This table gives calculated maximum atomic spin moments for 8 crystals of three elements. The calculations used GAM and were run in VASP. The geometries come from an earlier relaxation with r2SCAN. Values of the mean atomic mass come from the chemical formula alone and are not outputs of the calculations.

| crystal | structure | mean atomic mass (u) | max. spin moment of an atom (μB) |
|---|---|---|---|
| YFeCo | Imma | 68 | 2.64 |
| TiVO4 | I4_1md | 27 | 1.10 |
| NiAsO4 | I4_1md | 33 | 0.83 |
| TiV3O8 | Immm | 27 | 1.14 |
| ZrNiO3 | R-3 | 40 | 1.53 |
| TiNiO3 | R-3 | 31 | 1.50 |
| Ti3VO8 | Immm | 27 | 1.04 |
| ScFeCo | Imma | 53 | 2.58 |

- A higher mean atomic mass tends to go with a larger maximum atomic spin moment, although the relation is not strict.
- Compared with TiV3O8, NiAsO4 has a higher mean atomic mass (33 u versus 27 u) but a smaller maximum atomic spin moment (0.83 μB versus 1.14 μB), contrary to the general pattern.
- The largest maximum atomic spin moment belongs to YFeCo (2.64 μB), the smallest to NiAsO4 (0.83 μB).
- Taken as a group, the 3 crystals that contain vanadium average 1.09 μB in maximum atomic spin moment. The others average 1.82 μB.